Crystals of the NiAs type: Poisson's ratio and elastic constant C12

We report here the Poisson's ratio and elastic constant C12 of 19 crystals of the NiAs type, each calculated with PBEsol in VASP 6.6.1.

```
crystal	Poisson's ratio	C12 (GPa)
NiS	0.429	156.53
InSn	0.407	41.60
PdBi	0.386	96.09
PdSb	0.370	114.94
AlAg	0.367	97.63
InI	0.361	13.71
AlSb	0.357	54.01
CoAg	0.339	153.09
SiSn	0.339	50.16
NiBi	0.317	76.77
NiSb	0.309	106.08
AlCu	0.308	87.04
LaP	0.282	53.03
TiN	0.275	164.58
NbAs	0.259	114.62
NbP	0.257	134.34
HfSe	0.229	93.26
TiS	0.223	98.13
LaI	0.220	28.52
```

At 164.58 GPa, the elastic constant C12 of TiN is the highest in the table. That of InI, 13.71 GPa, is the lowest. Comparing the Poisson's ratio with the elastic constant C12 across the table reveals no clear trend.